### Crystals of space group P-3m1: formation energy, density and mean nearest-neighbour distance

Set out below are the formation energy, density and mean nearest-neighbour distance of 12 crystals of space group P-3m1. Every value was calculated with Quantum ESPRESSO, using PBEsol.

| crystal | formation energy (eV/atom) | density (g/cm³) | mean nearest-neighbour distance (Å) |
|---|---|---|---|
| HfW3Mo2N6 | -0.6667 | 13.7 | 2.18 |
| Hf4Al2CO | -1.0506 | 10.5 | 2.41 |
| CoCuPd | 0.1041 | 10.3 | 2.55 |
| Ag2W3O9 | -1.7012 | 8.7 | 2.04 |
| In2O3 | -1.5311 | 7.5 | 2.15 |
| La3C2I | -0.5019 | 6.5 | 2.75 |
| Ba2ZrTiTe6 | -1.1268 | 6.2 | 2.97 |
| ZrTi | 0.0510 | 5.9 | 2.91 |
| LiYCu2P2 | -0.8607 | 5.5 | 2.44 |
| Sc2TiN3 | -2.0704 | 4.8 | 2.17 |
| Mg3SeO2 | -1.9648 | 4.0 | 2.29 |
| K2SnF6 | -2.7492 | 3.7 | 2.16 |

On the whole, crystals with a higher formation energy also have a larger mean nearest-neighbour distance, though the tendency is not without exceptions. Compare HfW3Mo2N6 with Ba2ZrTiTe6. With -0.6667 eV/atom against -1.1268 eV/atom, HfW3Mo2N6 has a higher formation energy, yet its mean nearest-neighbour distance of 2.18 Å is smaller than the 2.97 Å of Ba2ZrTiTe6.